## Crystals that contain cobalt: degree of spin polarisation near the Fermi level and density of states near the Fermi level

The table below gives the degree of spin polarisation near the Fermi level and density of states near the Fermi level of 8 crystals that contain cobalt. All values were obtained from PBE calculations carried out in FLEUR MaX-R8.1. Prior to these calculations, all structures were relaxed with PBEsol.

| crystal | structure | degree of spin polarisation (%) | DOS within 0.2 eV of the Fermi level (states/eV per atom) |
|---|---|---|---|
| Co2Ni2Cu | R-3m | 70.0 | 1.084 |
| CoCu4Ag | Pm | 49.2 | 0.576 |
| CrBe2Co | Heusler | 16.9 | 0.868 |
| Co3RuSi4 | R3 | 46.5 | 0.556 |
| Co2Pd | C2/c | 72.2 | 0.945 |
| CoCu | Cm | 63.6 | 0.944 |
| MnFeCo6 | P4/mmm | 8.8 | 1.497 |
| Co2Ni2Ag | R-3m | 74.2 | 1.216 |

Within this set, the degree of spin polarisation near the Fermi level does not vary with the density of states near the Fermi level in any systematic way.